### Calculated maximum zone-centre phonon frequency without LO shift and elastic constant C13 of crystals of three elements

The table lists the maximum zone-centre phonon frequency without LO shift and elastic constant C13 of 19 crystals of three elements. All values were calculated with PET-MAD-S 1.6 in UPET.

| crystal | structure | max. phonon at Γ, no LO shift (cm⁻¹) | C13 (GPa) |
|---|---|---|---|
| Mo2SiC | R-3m | 605.22 | 247 |
| Zr5C2N3 | R-3m | 563.84 | 128 |
| HfPt4Ge | P-6m2 | 180.19 | 114 |
| ScTaC2 | R-3m | 696.09 | 113 |
| InAlN2 | R-3m | 695.39 | 92 |
| ZrHfN2 | P4/mmm | 493.49 | 76 |
| TaNb6C7 | P-6m2 | 598.43 | 72 |
| LuWAs3 | R-3c | 276.49 | 71 |
| InAu2Sb | P-6m2 | 160.00 | 56 |
| Sb3Se2S | P-3m1 | 196.62 | 56 |
| LiPbN | P4_2/mmc | 730.20 | 49 |
| NaTlF4 | R-3m | 462.52 | 45 |
| Ga5Sb3P2 | R3m | 358.18 | 29 |
| Mg6As3P | R-3m | 374.11 | 28 |
| HgPbTe2 | P4/mmm | 91.41 | 21 |
| WTeS6 | P4/mmm | 409.88 | 10 |
| LiPTe2 | R3m | 342.07 | 9 |
| Na2PtSi2 | P-3m1 | 659.54 | 9 |
| Sr2AsH | P4/mmm | 821.52 | 8 |

The data give no clear trend between the maximum zone-centre phonon frequency without LO shift and the elastic constant C13. Mo2SiC and TaNb6C7 have nearly the same maximum zone-centre phonon frequency without LO shift, 605.22 cm⁻¹ and 598.43 cm⁻¹. Their elastic constant C13 differs clearly, 247 GPa against 72 GPa.

The elastic constant C13 ranges from 8 GPa for Sr2AsH to 247 GPa for Mo2SiC. Among the crystals, 4 contain carbon. Their mean elastic constant C13 is 140 GPa, against 45 GPa for the rest.